The 7 crystals of space group I4/mmm in the table were treated with PET-OMat-S in UPET, and their bulk modulus, shear modulus and longitudinal speed of sound are given as calculated.

| crystal | bulk modulus (GPa) | shear modulus (GPa) | longitudinal speed of sound (km/s) |
|---|---|---|---|
| BaCu2S2 | 69.3 | 32 | 4.5 |
| Mn4Al3 | 156.7 | 108 | 7.1 |
| Al2Ni5Pt | 189.5 | 84 | 5.7 |
| Zr4HfTi2WN8 | 260.6 | 132 | 7.1 |
| Li6SeS2 | 37.9 | 29 | 6.1 |
| Fe2CoCu | 157.4 | 58 | 5.3 |
| FeCo8Se6S2 | 108.1 | 45 | 5.0 |

Ordered by bulk modulus, the crystals fall roughly into the same order of shear modulus. One departure from this trend concerns Al2Ni5Pt and Mn4Al3. Although the bulk modulus of Al2Ni5Pt is higher (189.5 GPa versus 156.7 GPa), its shear modulus is lower (84 GPa versus 108 GPa). Of the crystals listed, 3 contain sulfur. Their bulk modulus averages 71.8 GPa, that of the others 191.1 GPa. The bulk modulus is 156.7 GPa for Mn4Al3 and 157.4 GPa for Fe2CoCu, nearly equal, whereas the shear modulus is clearly different at 108 GPa and 58 GPa respectively. At the top of the bulk modulus scale stands Zr4HfTi2WN8 with 260.6 GPa, at the bottom Li6SeS2 with 37.9 GPa.